### Data on crystals that contain aluminium: maximum atomic spin moment, degree of spin polarisation near the Fermi level and density of states near the Fermi level

Listed here are 8 crystals that contain aluminium with their maximum atomic spin moment, degree of spin polarisation near the Fermi level and density of states near the Fermi level. All values were calculated with TPSS in VASP. Before these calculations, all structures had been relaxed with PBE.

| crystal | structure | max. spin moment of an atom (μB) | degree of spin polarisation (%) | DOS within 0.2 eV of the Fermi level (states/eV per atom) |
|---|---|---|---|---|
| Al5Co4Ni | P4/m | 0.38 | 46.95 | 0.46 |
| RbAlCuN2 | P-4m2 | 0.36 | 32.97 | 0.33 |
| Sc2AlFeO6 | Fm-3m | 0.93 | 98.59 | 0.34 |
| Mn3Al | Fm-3m | 1.51 | 51.36 | 0.83 |
| Al3Co2Ni | P-3m1 | 0.61 | 42.19 | 0.34 |
| TiAlP2 | P-4m2 | 0.71 | 71.64 | 0.71 |
| AlCdCoRu | P4mm | 0.94 | 49.56 | 0.96 |
| AlCoRuSn | P4mm | 0.59 | 20.63 | 0.30 |

- For maximum atomic spin moment, the extremes are Mn3Al with 1.51 μB and RbAlCuN2 with 0.36 μB.
- There is a tendency for the density of states near the Fermi level to be higher where the maximum atomic spin moment is larger.
- One case against the tendency: Sc2AlFeO6, with a larger maximum atomic spin moment than Al5Co4Ni (0.93 μB against 0.38 μB), has a density of states near the Fermi level of 0.34 states/eV per atom, which is lower than the 0.46 states/eV per atom of Al5Co4Ni.
- Sc2AlFeO6 and AlCdCoRu have nearly the same maximum atomic spin moment (0.93 μB and 0.94 μB) but clearly different values of density of states near the Fermi level (0.34 states/eV per atom and 0.96 states/eV per atom).